### Effective electron mass and formation energy in a set of crystals of space group Pmc2_1

For 11 crystals of space group Pmc2_1, the effective electron mass and formation energy were calculated with r2SCAN, using VASP, and the results are collected in the following table. Of the quantities listed, only the mean atomic mass is obtained from the formula rather than from the calculations.

```
crystal,electron mass (mₑ),mean atomic mass (u),formation energy (eV/atom)
Cs2Pb2I3Br3,0.673,130,-1.47
TaVO5,1.560,45,-2.71
GaAlSb2,0.151,85,-0.23
Al2PN,0.263,25,-1.01
GaInN2,0.096,53,-0.37
SrMgC2O6,2.028,23,-2.28
MgAlNO,0.316,20,-2.23
ZnAlNO,0.275,31,-1.74
MgZnSe2,0.178,62,-1.15
GaAlP2,0.310,40,-0.62
HgSiH2O4,0.330,37,-1.42
```

A tendency can be seen in the table: a higher formation energy mostly comes with a smaller effective electron mass. An exception is Cs2Pb2I3Br3. Its formation energy of -1.47 eV/atom exceeds the -2.23 eV/atom of MgAlNO, but its effective electron mass, 0.673 mₑ, is larger than that of MgAlNO, 0.316 mₑ.